## A table of band gaps for crystals that contain tin

Calculated band gaps are given for 7 crystals that contain tin, using Hartree-Fock as implemented in VASP 6.6.1. The structures used here come from relaxations with r2SCAN. Unlike the other columns, the mean atomic mass comes from the formula alone.

```
crystal,structure,band gap (eV),mean atomic mass (u)
Hf3SnO8,P2,14.41,65.18
ZnSnO3,R3c,12.18,46.42
SnO2,rutile,12.07,50.24
Hf3SnS8,P2,6.77,75.89
Cd2GeSnAs4,I-4,6.05,89.48
Sn3Te2Se,P-3m1,3.89,115.05
Sn3TeSe2,P2/m,3.32,106.95
```

Band gaps range from 3.32 eV for Sn3TeSe2 to 14.41 eV for Hf3SnO8. The data show a tendency for mean atomic mass to be lower where band gap is larger. An exception is Hf3SnO8, whose band gap of 14.41 eV exceeds that of ZnSnO3 (12.18 eV), yet whose mean atomic mass (65.18 u) is higher than that of ZnSnO3 (46.42 u). A mean band gap of 12.89 eV is found for the 3 crystals that contain oxygen. The remaining crystals average 5.01 eV.